The table below lists the volume per atom, formation energy and density of states near the Fermi level of 8 crystals that contain arsenic. All values were calculated with PBEsol in SIESTA 5.4.2.

\begin{tabular}{lrrrr}
\hline
crystal & structure & volume per atom (Å³) & formation energy (eV/atom) & DOS within 0.2 eV of the Fermi level (states/eV per atom) \\
\hline
Au3AsSe4 & I-42m & 26.30 & 0.2061 & 0.50 \\
Au2PbAsP & Amm2 & 22.40 & 0.0544 & 0.33 \\
LaRu3As2 & P6/mmm & 17.37 & -0.4416 & 0.69 \\
AlGa3AsPN2 & Cm & 15.82 & -0.4798 & 0.02 \\
Al2AsN & P-4m2 & 15.80 & -0.6654 & 0.25 \\
BaNi2As2 & C2/m & 19.40 & -0.6834 & 0.72 \\
PdAs2O6 & P-31m & 10.66 & -0.8652 & 0.44 \\
LaFeAsO & P4/nmm & 16.70 & -1.8208 & 0.48 \\
\hline
\end{tabular}

The formation energy spans a range from -1.8208 eV/atom for LaFeAsO up to 0.2061 eV/atom for Au3AsSe4, which mark the lowest and highest values in the set. By and large, the volume per atom and the formation energy rise together here: where the volume per atom is larger, the formation energy is usually higher too.

Compare BaNi2As2 with AlGa3AsPN2. The volume per atom is 19.40 Å³ for BaNi2As2 and 15.82 Å³ for AlGa3AsPN2, so BaNi2As2 has the larger volume per atom. Even so, its formation energy is lower: -0.6834 eV/atom against -0.4798 eV/atom. A further case is LaFeAsO compared with Al2AsN: LaFeAsO has a larger volume per atom, 16.70 Å³ against 15.80 Å³, but a formation energy that is lower, -1.8208 eV/atom against -0.6654 eV/atom.